For 6 crystals that contain sodium, the table reports the volume per atom, formation energy and effective hole mass. These are calculated values: CP2K was used with optB88-vdW throughout.

```
crystal	structure	volume per atom (Å³)	formation energy (eV/atom)	hole mass (mₑ)
Na2Cd3Te4	P-43m	35.6	-0.57	0.2
Cs2NaSbCl6	Fm-3m	31.3	-1.82	2.1
Na2Cd3Se4	P-43m	29.2	-0.74	0.3
Na2GaInS4	I-4	25.1	-1.06	0.6
Na2TaNbS6	R3	21.7	-1.15	1.0
NaLiTaNbS6	R3	20.8	-1.16	1.1
```

The largest effective hole mass in the table belongs to Cs2NaSbCl6, at 2.1 mₑ. The smallest belongs to Na2Cd3Te4, at 0.2 mₑ. The crystal that comes first by effective hole mass comes last by formation energy, and the same reversal holds for every other crystal. Some of these crystals exist only on paper, and calculations of this kind do not show which of them can be made.